## Elemental crystals and their computed Fermi velocity and density of states near the Fermi level

For 19 elemental crystals I ran LDA calculations in Elk. The table shows the resulting Fermi velocity and density of states near the Fermi level. All geometries had been relaxed with PBE before I ran these calculations.

| crystal | structure | mean Fermi velocity (×10⁵ m/s) | DOS within 0.2 eV of the Fermi level (states/eV per atom) |
|---|---|---|---|
| Te | Pmc2_1 | 11.077 | 0.6 |
| Mo | fcc | 5.422 | 1.3 |
| Fe | bcc | 3.925 | 1.0 |
| Ga | Cmce | 7.340 | 0.2 |
| Ni | fcc | 2.696 | 1.8 |
| Ru | fcc | 6.696 | 1.1 |
| La | hcp | 3.204 | 2.1 |
| K | bcc | 8.268 | 0.8 |
| Ta | fcc | 5.528 | 1.3 |
| Pt | fcc | 4.154 | 1.9 |
| Ni | bcc | 2.409 | 1.9 |
| W | bcc | 7.898 | 0.5 |
| Ta | bcc | 5.901 | 1.4 |
| Cu | fcc | 10.869 | 0.3 |
| K | hcp | 7.733 | 0.8 |
| Ag | bcc | 13.615 | 0.3 |
| Co | fcc | 3.568 | 1.2 |
| Sn | I4_1/amd | 12.270 | 0.5 |
| Rb | hcp | 6.987 | 0.9 |

As a rough trend, the entries with a higher Fermi velocity have a lower density of states near the Fermi level. One case that doesn't fit is Te compared with Ga. The Fermi velocity of Te is 11.077 ×10⁵ m/s and that of Ga is 7.340 ×10⁵ m/s, but the density of states near the Fermi level of Te (0.6 states/eV per atom) is higher than the 0.2 states/eV per atom of Ga. I get the highest density of states near the Fermi level for La, 2.1 states/eV per atom, and the lowest density of states near the Fermi level for Ga, 0.2 states/eV per atom.